## The band gaps of crystals of three elements

For 17 crystals of three elements, the band gaps were calculated with PBE+D3(BJ) using ABINIT 10.8.3, and the results are collected in the following table. The atomic positions and cell shapes were optimized in advance with another method, PBE. The column for mean atomic mass comes from the chemical formula alone and not from the calculations.

\begin{tabular}{lrrr}
\hline
crystal & structure & mean atomic mass (u) & band gap (eV) \\
\hline
KNaF2 & R-3m & 25.02 & 5.9 \\
RbNaF2 & R-3m & 36.61 & 5.6 \\
CsNaF2 & R-3m & 48.47 & 5.5 \\
Mg2SeS & P3m1 & 39.91 & 2.7 \\
Al5InN6 & Cm & 27.81 & 2.6 \\
MgZn2S3 & P3m1 & 41.87 & 2.2 \\
GaAlP2 & R3m & 39.66 & 1.6 \\
AlInP2 & P3m1 & 50.94 & 1.5 \\
Li3CuO3 & P4\_2/mnm & 18.91 & 1.1 \\
Al3Sb2As & Imm2 & 66.56 & 1.0 \\
Cd2SeS & P3m1 & 83.96 & 0.6 \\
GaInN2 & P3m1 & 53.14 & 0.3 \\
CaCd2As2 & P-3m1 & 82.95 & 0.2 \\
Al4SbP3 & R3m & 40.33 & 0.2 \\
HgZnTe2 & P-4m2 & 130.29 & 0.0 \\
Ga4SbP3 & Amm2 & 61.70 & 0.0 \\
Ga4BiP3 & Amm2 & 72.60 & 0.0 \\
\hline
\end{tabular}

A clear trend appears in the series KNaF2 5.9 eV, RbNaF2 5.6 eV, CsNaF2 5.5 eV. Here a single element moves down its group, and the band gap becomes smaller each time. In general, the mean atomic mass is lower where the band gap is larger, with some exceptions. The comparison of CsNaF2 with Li3CuO3 runs against this pattern. Although CsNaF2 has a larger band gap (5.5 eV versus 1.1 eV), its mean atomic mass of 48.47 u is higher than that of Li3CuO3 (18.91 u). Grouping the table shows a difference in band gap: a mean of 5.7 eV for the 3 crystals that contain sodium, and 1.0 eV for the rest.